The table below lists work function and density of states near the Fermi level for 9 films with (001) faces. All values were calculated with PBE in SIESTA 5.4.2.

<table>
<tr><th>crystal</th><th>crystal structure</th><th>film</th><th>work function (eV)</th><th>DOS within 0.2 eV of the Fermi level (states/eV per atom)</th></tr>
<tr><td>Mo(001)</td><td>bcc</td><td>6.3 Å</td><td>3.273</td><td>1.2</td></tr>
<tr><td>Ti2Sb(001)</td><td>I4/mmm</td><td>7.4 Å</td><td>3.296</td><td>1.1</td></tr>
<tr><td>ZrNi(001)</td><td>–</td><td>8 Å, Ni at the surface</td><td>3.480</td><td>0.9</td></tr>
<tr><td>W(001)</td><td>bcc</td><td>19.1 Å</td><td>3.547</td><td>0.7</td></tr>
<tr><td>CrTe(001)</td><td>rock salt</td><td>8.6 Å</td><td>3.773</td><td>0.3</td></tr>
<tr><td>Ca2Ag7(001)</td><td>Cmcm</td><td>7.1 Å</td><td>3.776</td><td>0.3</td></tr>
<tr><td>ScTiP2(001)</td><td>–</td><td>11 Å, Ti at the surface</td><td>4.082</td><td>0.5</td></tr>
<tr><td>WGe(001)</td><td>P2_13</td><td>7.5 Å</td><td>4.118</td><td>0.5</td></tr>
<tr><td>CoNi3Si4(001)</td><td>P2_1/m</td><td>7.7 Å</td><td>4.971</td><td>0.5</td></tr>
</table>

- Crystals with a larger work function mostly have a lower density of states near the Fermi level.
- An exception: WGe(001) has a larger work function than CrTe(001) (4.118 eV, 3.773 eV), but a higher density of states near the Fermi level (0.5 states/eV per atom, 0.3 states/eV per atom).
- CoNi3Si4(001) and Ca2Ag7(001) are another exception. CoNi3Si4(001) has the larger work function (4.971 eV against 3.776 eV), but its density of states near the Fermi level is higher (0.5 states/eV per atom against 0.3 states/eV per atom).